We report calculated defect formation energy and maximum shift of a host atom for 15 point defects in crystals that contain silicon. Calculations used SevenNet-l3i5 in SevenNet 0.13.0.

| crystal | crystal structure | defect | defect formation energy (eV) | max. shift of a host atom (Å) |
|---|---|---|---|---|
| ThFe2Si2 | I4/mmm | Si vacancy, cell of 24 atoms | 3.22 | 0.109 |
| SnSiO4 | Cmmm | O vacancy (next to 1 Si and 2 Sn), +2% biaxial strain in the (001) plane, cell of 23 atoms | 3.30 | 0.225 |
| Si3N4 | P6_3/m | H interstitial, cell of 29 atoms | 1.22 | 0.218 |
| TaSiC2 | R3m | H interstitial, cell of 29 atoms | 0.74 | 0.074 |
| SiC | wurtzite | F interstitial, cell of 49 atoms | 1.34 | 0.126 |
| Si3Ge2C | P3m1 | C vacancy, cell of 23 atoms | −0.79 | 1.496 |
| Si5Ge | C2/m | H interstitial, cell of 25 atoms | 0.97 | 0.397 |
| Li2Si | R-3m | Si-on-Li antisite (13-fold site), cell of 24 atoms | 0.12 | 1.127 |
| Si3Ge2 | R-3m | H interstitial, cell of 31 atoms | 0.91 | 0.404 |
| Zn2SiO4 | I-42d | Zn vacancy, cell of 27 atoms | 6.33 | 0.135 |
| Si5Ge3 | Pm | Xe interstitial, cell of 33 atoms | 5.27 | 1.287 |
| SiGe | wurtzite | Ar interstitial, cell of 37 atoms | 0.93 | 0.041 |
| Si4SnC5 | Cm | Si vacancy (site 4 of 4), cell of 29 atoms | 7.04 | 0.307 |
| CoNiSi4 | R-3m | Ni vacancy, cell of 23 atoms | 1.57 | 0.096 |
| SiGe3Sn2 | P3m1 | Ge interstitial, cell of 25 atoms | 2.23 | 1.491 |

No correlation between maximum shift of a host atom and defect formation energy can be identified from these values. Defects are treated in the neutral charge state. Formation energies are given relative to the pure elements as reservoirs.